Densities of states near the Fermi level for a set of crystals that contain bismuth

For 11 crystals that contain bismuth, the densities of states near the Fermi level were calculated with PBEsol using Elk 10.4.9. The results are given below. The geometries used here had been relaxed with PBE. Unlike the other columns, the mean atomic mass follows directly from the formula.

```
crystal                DOS within 0.2 eV of the Fermi level (states/eV per atom)  mean atomic mass (u)
LaBi (rock salt)                                                           0.146                173.94
InPt6Bi (P4/mmm)                                                           0.452                186.78
Bi2TeO2 (I4/mmm)                                                           0.054                115.51
YbPdBi (half-Heusler)                                                      2.206                162.82
YBi (rock salt)                                                            0.153                148.94
DyPdBi (half-Heusler)                                                      2.900                159.30
GaBi (zinc blende)                                                         0.130                139.35
LuBi (rock salt)                                                           0.152                191.97
GaNi6Bi (Pmm2)                                                             0.821                 78.86
ScBi (rock salt)                                                           0.203                126.97
MnNiBi2 (P-3m1)                                                            0.691                132.90
```

Within this set, the mean atomic mass does not follow the density of states near the Fermi level in any clear way. The density of states near the Fermi level ranges from 0.054 states/eV per atom for Bi2TeO2 to 2.900 states/eV per atom for DyPdBi. In the series ScBi 0.203 states/eV per atom, YBi 0.153 states/eV per atom, LaBi 0.146 states/eV per atom, one element is replaced by the next one down its group, and the density of states near the Fermi level falls at each step.